# Calculated density of states near the Fermi level and mean nearest-neighbour distance of crystals of space group P3m1

We calculated the density of states near the Fermi level and mean nearest-neighbour distance of 13 crystals of space group P3m1. The method was LDA. The calculations ran in GPAW 26.7.0. The mean atomic mass was not calculated. It is taken from the formula.

| crystal | DOS within 0.2 eV of the Fermi level (states/eV per atom) | mean atomic mass (u) | mean nearest-neighbour distance (Å) |
|---|---|---|---|
| NbSbBr | 0.665 | 98.19 | 2.71 |
| TaSi3Ge2C2 | 0.221 | 54.31 | 2.05 |
| Ti2Se3S | 0.306 | 60.78 | 2.47 |
| WMoSiC | 0.344 | 79.97 | 2.26 |
| NbWSe2S2 | 0.455 | 83.13 | 2.45 |
| Hf2GeSnC2 | 0.330 | 95.39 | 2.19 |
| GaInBi2 | 0.091 | 150.63 | 2.75 |
| NiCu | 1.130 | 61.12 | 2.43 |
| Si2GeSnC2 | 0.139 | 45.26 | 1.98 |
| TaSn2Se3S3 | 0.235 | 83.50 | 2.57 |
| Co2NiSi2 | 0.727 | 46.55 | 2.25 |
| HfSi3Ge2C2 | 0.341 | 54.00 | 2.06 |
| Re2Se3S | 0.673 | 106.90 | 2.46 |

As a rule, a larger mean nearest-neighbour distance goes with a higher mean atomic mass in this table. An exception is Ti2Se3S. Its mean nearest-neighbour distance of 2.47 Å is larger than the 2.19 Å of Hf2GeSnC2. Its mean atomic mass of 60.78 u is lower than the 95.39 u of Hf2GeSnC2. Compare NiCu with Re2Se3S. The mean nearest-neighbour distance is almost equal, 2.43 Å against 2.46 Å. The mean atomic mass is not, 61.12 u against 106.90 u.